# Crystals of space group P4/mmm that contain carbon: bulk modulus, elastic constant C44 and elastic constant C33

Below are the bulk modulus, elastic constant C44 and elastic constant C33 of 12 crystals of space group P4/mmm that contain carbon. Each value was computed with MACE-MPA-0 in MACE.

| crystal | bulk modulus (GPa) | C44 (GPa) | C33 (GPa) |
|---|---|---|---|
| PrMn2Ge2C | 119 | 62 | 161 |
| Mn6GaInC2 | 155 | 85 | 276 |
| ZnCr6GeC2 | 180 | 46 | 337 |
| Al2Co6C | 201 | 107 | 254 |
| V8CN | 205 | 15 | 276 |
| TiCdCo6C2 | 206 | 68 | 373 |
| HfTiCN | 275 | 164 | 573 |
| ZrHfCN | 281 | 165 | 565 |
| Ti2TaNbC4 | 308 | 183 | 661 |
| HfTaC2 | 329 | 212 | 679 |
| HfWC2 | 340 | 164 | 650 |
| TaNbC2 | 362 | 165 | 708 |

TaNbC2 has the highest bulk modulus in the table (362 GPa). The lowest bulk modulus is found for PrMn2Ge2C (119 GPa). Crystals with a higher bulk modulus tend to have a higher elastic constant C33. Compare Al2Co6C (bulk modulus 201 GPa, elastic constant C33 254 GPa) with Mn6GaInC2 (bulk modulus 155 GPa, elastic constant C33 276 GPa). The bulk modulus is higher for Al2Co6C, but the elastic constant C33 is lower, contrary to the tendency. Of the crystals in the table, 3 contain tantalum. Their mean bulk modulus is 333 GPa, against 218 GPa for the remaining crystals.